Computed effective electron mass and effective hole mass for a set of crystals that contain tellurium

This table contains calculated effective electron mass and effective hole mass for 17 crystals that contain tellurium. Method: mBJ. Code: VASP. The geometries were taken from a prior relaxation with PBEsol. Unlike the other columns, the mean atomic mass requires no calculation beyond the formula.

| crystal | electron mass (mₑ) | hole mass (mₑ) | mean atomic mass (u) |
|---|---|---|---|
| NaSbTeSe (P3m1) | 0.2 | 0.128 | 87.8 |
| Li2Te (antifluorite) | 0.4 | 0.586 | 47.2 |
| Cd4Te3Se (P-43m) | 0.1 | 0.317 | 113.9 |
| TeSO6 (R-3) | 0.7 | 3.228 | 32.0 |
| K2Ag2TeSe (P4mm) | 0.3 | 0.689 | 83.4 |
| Mg4TeSeS2 (P3m1) | 0.3 | 0.589 | 46.0 |
| Cd4TeSeS2 (Pm) | 0.2 | 0.449 | 90.0 |
| Ge4PbTe2Se3 (R3m) | 0.2 | 0.085 | 99.0 |
| Mg4TeSe2S (P2/m) | 0.3 | 0.408 | 51.9 |
| Cd6Te5Se (P3m1) | 0.2 | 0.382 | 116.0 |
| ZnSnTeSe (P3m1) | 0.5 | 0.429 | 97.7 |
| Zn3Te2Se (I-4m2) | 0.2 | 0.329 | 88.4 |
| Mg2HgTe3 (P3m1) | 0.1 | 0.272 | 105.3 |
| CdTe (wurtzite) | 0.1 | 0.358 | 120.0 |
| Zn2HgTeSe2 (P3m1) | 0.1 | 0.281 | 102.8 |
| Mg8TeSe4S3 (R-3m) | 0.3 | 0.463 | 45.9 |
| Y2TeSe2 (I-4m2) | 0.3 | 1.154 | 92.7 |

TeSO6 has the largest effective hole mass in the table, 3.228 mₑ. The smallest is that of Ge4PbTe2Se3, 0.085 mₑ. The table shows a broad positive relation between effective hole mass and effective electron mass: a larger effective hole mass usually accompanies a larger effective electron mass. Counter to this, CdTe combines a larger effective hole mass than NaSbTeSe (0.358 mₑ against 0.128 mₑ) with a smaller effective electron mass (0.1 mₑ against 0.2 mₑ). For the 13 members that contain selenium, the mean effective hole mass is 0.439 mₑ. For all other members it is 1.111 mₑ.

Calculations of this kind do not show whether all of these crystals can be made. Some of them exist only on paper.